**Computed distance to the site's neighbours and density of states near the Fermi level for a set of point defects in crystals that contain copper**

Listed below are the distance to the site's neighbours and density of states near the Fermi level of 14 point defects in crystals that contain copper, as obtained from calculations at the LDA level with CP2K 2026.2.

```
crystal,crystal structure,defect,mean distance to neighbours (Å),DOS within 0.4 eV of the Fermi level (states/eV per atom)
ZnCuO2,P3m1,11.1% Ga,1.86,0.636
TiAl2NiCu4,Pmmm,"25% Ge, +1% biaxial strain in the (010) plane",2.65,0.561
Al2Cu,I4/mcm,25% Ti,2.63,0.423
MgZrCu2C2,P4/mmm,12.5% N,1.86,0.423
NiCuSb2,P-3m1,11.1% Al,2.68,0.396
Zr3Cu4Si2,P-62m,25% As,2.47,0.394
CuTe,–,"12.5% P, sheet",2.35,0.368
Al7Cu,C2/m,"3.57% Si, −3.6% biaxial strain in the (001) plane",2.73,0.339
In4CuAg,I422,25% Ge,3.19,0.322
LaCu2Ge2,I4/mmm,25% Si,2.37,0.257
Cu3Sn,Pmmn,16.7% Ag,2.79,0.246
Ga2Cu,P4/mmm,25% Al,2.63,0.244
CuAsS,Pnma,"Br-doped, cell of 24 atoms",2.58,0.183
CuSn3O4,P4mm,8.33% Al,1.82,0.127
```

Of all entries, In4CuAg with 25% Ge has the largest distance to the site's neighbours and CuSn3O4 with 8.33% Al the smallest distance to the site's neighbours, at 3.19 Å and 1.82 Å respectively. No consistent tendency in the density of states near the Fermi level can be read from the distance to the site's neighbours for this set of crystals. For Al2Cu with 25% Ti the distance to the site's neighbours is 2.63 Å, for Br-doped CuAsS it is 2.58 Å, practically the same. Their density of states near the Fermi level, however, is 0.423 states/eV per atom and 0.183 states/eV per atom respectively.